Calculated mean nearest-neighbour distance, linear thermal expansion coefficient at 300 K and elastic constant C44: elemental crystals

This table covers 12 elemental crystals. For each crystal it gives mean nearest-neighbour distance, linear thermal expansion coefficient at 300 K and elastic constant C44, as calculated with PBEsol in Quantum ESPRESSO 7.5.

| crystal | structure | mean nearest-neighbour distance (Å) | linear thermal expansion at 300 K (×10⁻⁶/K) | C44 (GPa) |
|---|---|---|---|---|
| In | I4/mmm | 3.276 | 30.0 | 13.44 |
| Se | P3_121 | 2.439 | 25.5 | 38.52 |
| Pb | hcp | 3.439 | 25.5 | 7.52 |
| Ba | bcc | 4.227 | 18.7 | 11.30 |
| Ba | fcc | 4.353 | 16.3 | 10.86 |
| Te | P3_121 | 2.928 | 15.2 | 49.71 |
| Au | hcp | 2.859 | 14.6 | 23.37 |
| Be | hcp | 2.204 | 10.1 | 166.70 |
| Ti | P6/mmm | 2.671 | 8.4 | 56.29 |
| Zr | P6/mmm | 2.950 | 7.0 | 32.83 |
| Ir | fcc | 2.708 | 6.1 | 283.67 |
| C | diamond | 1.540 | 1.0 | 575.79 |

The elastic constant C44 is highest for C (575.79 GPa). It is lowest for Pb (7.52 GPa). Crystals with a higher elastic constant C44 mostly have a smaller mean nearest-neighbour distance. The rule has exceptions. Compare Ir with Se. The elastic constant C44 of Ir is higher: 283.67 GPa against 38.52 GPa. The mean nearest-neighbour distance of Ir is larger: 2.708 Å against 2.439 Å.